### Calculated surface energy, work function and mean nearest-neighbour distance of films with (110) faces

These are my PBEsol results from VASP 6.6.1 for 8 films with (110) faces, listing the surface energy, work function and mean nearest-neighbour distance of each.

```
crystal       crystal structure    film  surface energy (J/m²)  work function (eV)  mean nearest-neighbour distance (Å)
ScS(110)              rock salt  10.9 Å                    1.1               3.044                               2.5200
TaFeSb(110)        half-Heusler   6.2 Å                    2.3               4.278                               2.4757
AlCu(110)                P4/mmm   5.9 Å                    1.3               4.431                               2.5589
ZrHfSi2(110)             P4/mmm  13.3 Å                    1.2               4.543                               2.6299
WB(110)                I4_1/amd   4.4 Å                    2.8               4.770                               2.0333
RuSi(110)             CsCl type   4.1 Å                    2.1               4.890                               2.4555
Pd(110)                     fcc   8.2 Å                    2.0               4.901                               2.6692
FeCo(110)             CsCl type  15.8 Å                    2.6               4.978                               2.3992
```

I see a tendency for a higher surface energy to come with a smaller mean nearest-neighbour distance, with a few entries that don't follow it. It doesn't hold for every pair. For Pd(110) I get a surface energy of 2.0 J/m² and a mean nearest-neighbour distance of 2.6692 Å, for ScS(110) a surface energy of 1.1 J/m² and a mean nearest-neighbour distance of 2.5200 Å, so Pd(110) has the higher surface energy but its mean nearest-neighbour distance is larger. I get the largest mean nearest-neighbour distance for Pd(110), 2.6692 Å, and the smallest mean nearest-neighbour distance for WB(110), 2.0333 Å.